For 6 crystals of space group P3_121 that contain oxygen, we calculated band gaps with PBEsol as implemented in SIESTA, and the results are collected below. Unlike the other columns, the mean atomic mass needs no calculation, since the formula fixes it.

| crystal | band gap (eV) | mean atomic mass (u) |
|---|---|---|
| ZnPbO2 | 1.77 | 76.1 |
| BaZnO2 | 2.51 | 58.7 |
| SnO2 | 1.35 | 50.2 |
| GeO2 | 2.96 | 34.9 |
| GaAsO4 | 3.10 | 34.8 |
| TiO2 | 3.41 | 26.6 |

At one end of the band gap range we find TiO2 with 3.41 eV, and at the other end SnO2 with 1.35 eV. If you compare crystals two at a time, the one with the higher mean atomic mass mostly has the smaller band gap. The tendency does not hold for ZnPbO2 and SnO2. The mean atomic mass is 76.1 u for ZnPbO2 and 50.2 u for SnO2, while the band gap is 1.77 eV and 1.35 eV respectively, so the band gap of ZnPbO2 is larger.